**Values of volume per atom, maximum zone-centre phonon frequency without LO shift and minimum optical phonon frequency in crystals of space group P-6m2 that contain oxygen**

For 17 crystals of space group P-6m2 that contain oxygen, we calculated the volume per atom, maximum zone-centre phonon frequency without LO shift and minimum optical phonon frequency with PET-OMat-S, using UPET. The results are collected in the table below. The mean atomic mass in the table is not a calculated quantity. It follows directly from the chemical formula.

| crystal | volume per atom (Å³) | max. phonon at Γ, no LO shift (cm⁻¹) | mean atomic mass (u) | min. optical phonon at Γ (cm⁻¹) |
|---|---|---|---|---|
| Li2VZnO4 | 10.7 | 725.7 | 24.3 | 61.94 |
| Li2MnZnO4 | 10.6 | 573.9 | 24.8 | 105.16 |
| KZnCO3F | 13.1 | 1451.9 | 26.2 | −327.86 |
| Li2NbZnO4 | 11.5 | 723.5 | 29.5 | 55.80 |
| MgCuO2 | 11.2 | 545.8 | 30.0 | 183.12 |
| MgZnO2 | 11.6 | 486.6 | 30.4 | 193.90 |
| MnGa2SiO6 | 11.1 | 855.5 | 31.8 | −76.96 |
| Sc2MoN2O2 | 12.4 | 642.4 | 35.1 | −141.56 |
| Li2TaZnO4 | 11.4 | 776.7 | 40.5 | 49.40 |
| BaSrV2O6 | 13.9 | 666.9 | 42.3 | −97.59 |
| ScGaIn2O6 | 12.6 | 626.2 | 44.0 | 75.94 |
| BaMn2CdO6 | 13.4 | 645.7 | 45.6 | −253.46 |
| YGaIn2O6 | 13.6 | 652.9 | 48.4 | 68.59 |
| In2NiSnO6 | 13.0 | 667.8 | 50.3 | 69.53 |
| LuGaIn2O6 | 13.2 | 657.2 | 57.0 | 61.22 |
| Ag2SiPbO4 | 16.2 | 1057.2 | 64.4 | −303.82 |
| VAg2PbO4 | 16.6 | 673.2 | 67.2 | −167.42 |

The volume per atom ranges from 10.6 Å³ for Li2MnZnO4 to 16.6 Å³ for VAg2PbO4. Broadly, where the volume per atom is larger, the mean atomic mass is higher too. The trend does not hold for KZnCO3F and Li2TaZnO4. Although the volume per atom of KZnCO3F is larger (13.1 Å³ versus 11.4 Å³), its mean atomic mass (26.2 u) is lower than that of Li2TaZnO4 (40.5 u). KZnCO3F (13.1 Å³) and LuGaIn2O6 (13.2 Å³) match closely in volume per atom. Their mean atomic mass, however, is 26.2 u and 57.0 u, respectively.

Where the table shows a negative phonon frequency, that frequency is in fact imaginary, and the structure is not stable in the form computed here.